## Elastic constant C13 and Poisson's ratio of crystals of space group R-3m that contain oxygen

This table brings together 10 crystals of space group R-3m that contain oxygen and reports their elastic constant C13 and Poisson's ratio, which we compute with PBEsol in the unnamed plane-wave code.

| crystal | C13 (GPa) | Poisson's ratio |
|---|---|---|
| Ca2AuBrO2 | 37.32 | 0.337 |
| GaIn3Cd2O8 | 99.00 | 0.351 |
| CuPdO2 | 149.57 | 0.379 |
| MgHgO2 | 57.32 | 0.370 |
| AlGaAu2O4 | 111.78 | 0.339 |
| CaZnO2 | 90.81 | 0.339 |
| PdIrO2 | 187.50 | 0.390 |
| RbBiO2 | 44.80 | 0.281 |
| LiTiO2 | 51.36 | 0.239 |
| Mg3ZnSn2O8 | 94.14 | 0.324 |

Of all entries, PdIrO2 shows the highest Poisson's ratio (0.390), while LiTiO2 shows the lowest (0.239). A higher elastic constant C13 usually goes with a higher Poisson's ratio, although the trend is not strict. AlGaAu2O4 and MgHgO2 run against this trend: AlGaAu2O4 has the higher elastic constant C13 (111.78 GPa against 57.32 GPa), yet its Poisson's ratio is lower, 0.339 against 0.370. Calculations like these do not establish that every crystal here can be made. Several exist only on paper.